A table of computed elastic constant C13 and elastic constant C11 for crystals of space group R3m

We calculated the elastic constant C13 and elastic constant C11 of 8 crystals of space group R3m with PET-OMat-S. The runs were done in UPET. The table below collects the results. The mean atomic mass is not a computed result. It follows directly from the chemical formula.

```json
[
  {"crystal": "Zr2Co2SbP", "mean atomic mass (u)": 76, "C13 (GPa)": 94, "C11 (GPa)": 249.37},
  {"crystal": "Mn2NiAuBi2", "mean atomic mass (u)": 131, "C13 (GPa)": 59, "C11 (GPa)": 104.37},
  {"crystal": "TiAl3Ni3Mo", "mean atomic mass (u)": 50, "C13 (GPa)": 87, "C11 (GPa)": 240.52},
  {"crystal": "MgZn4S5", "mean atomic mass (u)": 45, "C13 (GPa)": 38, "C11 (GPa)": 109.22},
  {"crystal": "Li4In2CoAg", "mean atomic mass (u)": 53, "C13 (GPa)": 24, "C11 (GPa)": 87.12},
  {"crystal": "In7As5P2", "mean atomic mass (u)": 89, "C13 (GPa)": 27, "C11 (GPa)": 92.48},
  {"crystal": "AlGa6Sb3As4", "mean atomic mass (u)": 79, "C13 (GPa)": 25, "C11 (GPa)": 99.04},
  {"crystal": "BeCdSeS", "mean atomic mass (u)": 58, "C13 (GPa)": 37, "C11 (GPa)": 78.11}
]
```

Zr2Co2SbP has the highest elastic constant C11 in the table, at 249.37 GPa. BeCdSeS has the lowest, at 78.11 GPa. We observe a positive trend between the elastic constant C11 and the elastic constant C13. Exceptions may occur. Compare AlGa6Sb3As4 with BeCdSeS. The elastic constant C11 is higher for AlGa6Sb3As4 (99.04 GPa against 78.11 GPa). The elastic constant C13 is lower for AlGa6Sb3As4 (25 GPa against 37 GPa).